For 9 crystals of space group I-4m2, the band gap and minimum optical phonon frequency were computed at the r2SCAN level in VASP and are listed here.

| crystal | band gap (eV) | min. optical phonon at Γ (cm⁻¹) |
|---|---|---|
| B3AsP2 | 1.3 | 220.8 |
| ZrGeO4 | 3.6 | 163.5 |
| Ga2InN3 | 1.0 | 126.5 |
| NbGaO4 | 2.2 | 124.9 |
| Lu2H2C | 0.7 | 96.1 |
| GaIn2P3 | 1.2 | 66.9 |
| Si2Ge3Sn | 0.4 | 64.9 |
| GaIn2Sb3 | 0.0 | 41.3 |
| In2H2C | 0.8 | -217.2 |

The band gap ranged from 0.0 eV for GaIn2Sb3 to 3.6 eV for ZrGeO4. Crystals with a larger band gap mostly had a higher minimum optical phonon frequency as well, though not in every case. The trend did not hold for In2H2C and Si2Ge3Sn: In2H2C had the larger band gap (0.8 eV, against 0.4 eV for Si2Ge3Sn), but its minimum optical phonon frequency, -217.2 cm⁻¹, was lower than that of Si2Ge3Sn, 64.9 cm⁻¹.

We recorded imaginary phonon frequencies as negative numbers in the table. Any such value indicated that the structure was not stable as it stood.